## A table of density and volume per atom for crystals of space group P-3m1

Using the unnamed code with PBE, we obtained the density and volume per atom of 10 crystals of space group P-3m1, listed below. The mean atomic mass is set by the formula, not by the calculations.

| crystal | density (g/cm³) | mean atomic mass (u) | volume per atom (Å³) |
|---|---|---|---|
| Si3Cl2 | 1.8 | 31 | 29.28 |
| Zr2H3 | 4.8 | 37 | 12.72 |
| Mn2Cl3 | 3.2 | 43 | 22.47 |
| Y2SiF2 | 4.3 | 49 | 18.89 |
| TaMo2B3 | 9.8 | 68 | 11.42 |
| PtF2 | 11.7 | 78 | 11.01 |
| ZrBr5 | 4.3 | 82 | 31.70 |
| Mo5Si | 9.3 | 85 | 15.18 |
| AlHgSe2 | 6.9 | 96 | 23.03 |
| WMo5 | 11.3 | 111 | 16.28 |

In this set, the volume per atom spans 11.01 Å³ (PtF2) to 31.70 Å³ (ZrBr5). The volume per atom and the density broadly move in opposite directions: where the volume per atom is larger, the density is mostly lower.

For AlHgSe2 and Y2SiF2 the pattern is reversed: AlHgSe2 leads in volume per atom (23.03 Å³ against 18.89 Å³), yet its density is higher (6.9 g/cm³ against 4.3 g/cm³). AlHgSe2 takes up more room per atom than Y2SiF2, yet it is denser. The reason is the mean atomic mass, 96 u for AlHgSe2 against 49 u for Y2SiF2. The mean volume per atom comes to 14.29 Å³ across the 3 crystals that contain molybdenum, and to 21.30 Å³ across the others.